### Computed density of states near the Fermi level, maximum zone-centre phonon frequency without LO shift, volume per atom and Young's modulus for crystals of space group Cmmm

For 13 crystals of space group Cmmm, the density of states near the Fermi level, maximum zone-centre phonon frequency without LO shift, volume per atom and Young's modulus were calculated with PBEsol in VASP 6.6.1. The results are given in the following table.

```
crystal	DOS within 0.2 eV of the Fermi level (states/eV per atom)	max. phonon at Γ, no LO shift (cm⁻¹)	volume per atom (Å³)	Young's modulus (GPa)
TiIrO4	0.371	773	10.58	260.7
RuWO4	0.455	775	10.74	305.5
Y3TiN4	0.192	627	12.85	340.9
VWSi4	0.328	430	13.00	396.4
TiVSi2	0.631	396	13.38	177.5
HfTiN	0.458	618	13.52	304.9
Al3Pt5	0.310	372	14.41	221.8
Al3Cu	0.349	400	14.73	114.3
Ti2AlGa	0.825	346	15.41	185.5
AgMo3	0.660	255	15.65	137.4
TiAl3	0.550	364	15.91	149.7
Zr4CN	0.633	595	16.20	235.3
In3Ni2Ag	0.501	236	18.37	112.6
```

As a rule, though not without exceptions, the crystals with the higher Young's modulus are also those with the higher maximum zone-centre phonon frequency without LO shift. This does not hold for VWSi4 and TiIrO4. The Young's modulus is 396.4 GPa for VWSi4 and 260.7 GPa for TiIrO4, whereas the maximum zone-centre phonon frequency without LO shift is 430 cm⁻¹ for VWSi4 and 773 cm⁻¹ for TiIrO4, so that the maximum zone-centre phonon frequency without LO shift of VWSi4 is lower.